Computed formation energy, mean nearest-neighbour distance and density across crystals of space group P-6m2

Here are 11 crystals of space group P-6m2, with their formation energy, mean nearest-neighbour distance and density as calculated with MACE-MPA-0 using MACE 0.3.16. The column for mean atomic mass is the exception here: it is read off the formula, not computed.

| crystal | formation energy (eV/atom) | mean atomic mass (u) | mean nearest-neighbour distance (Å) | density (g/cm³) |
|---|---|---|---|---|
| La3PbAs3S | −1.0984 | 110 | 2.8955 | 5.48 |
| ZnSnO2 | −1.0321 | 54 | 2.1814 | 5.94 |
| Sc2AlP3 | −0.9782 | 35 | 2.6114 | 3.20 |
| Sc2GaP3 | −0.8534 | 42 | 2.6328 | 3.77 |
| MgCo6P4 | −0.6316 | 46 | 2.2670 | 6.71 |
| Sc2AlBi3 | −0.2991 | 124 | 3.0148 | 7.38 |
| Al4AsPSe3 | −0.2261 | 50 | 2.5461 | 3.67 |
| TiRu6Mo | −0.1442 | 94 | 2.6951 | 10.84 |
| NbMnFe4 | −0.0541 | 62 | 2.4858 | 8.13 |
| Re3Mo | 0.1194 | 164 | 2.7591 | 17.69 |
| NiAgRu6 | 0.3420 | 97 | 2.6599 | 11.63 |

NiAgRu6 tops the list for formation energy with 0.3420 eV/atom, while La3PbAs3S comes last with −1.0984 eV/atom. As a rule, density and formation energy rise together in this table. Not every pair fits. With a density of 5.94 g/cm³, ZnSnO2 is ahead of Al4AsPSe3 at 3.67 g/cm³, but its formation energy of −1.0321 eV/atom is lower than the −0.2261 eV/atom of Al4AsPSe3.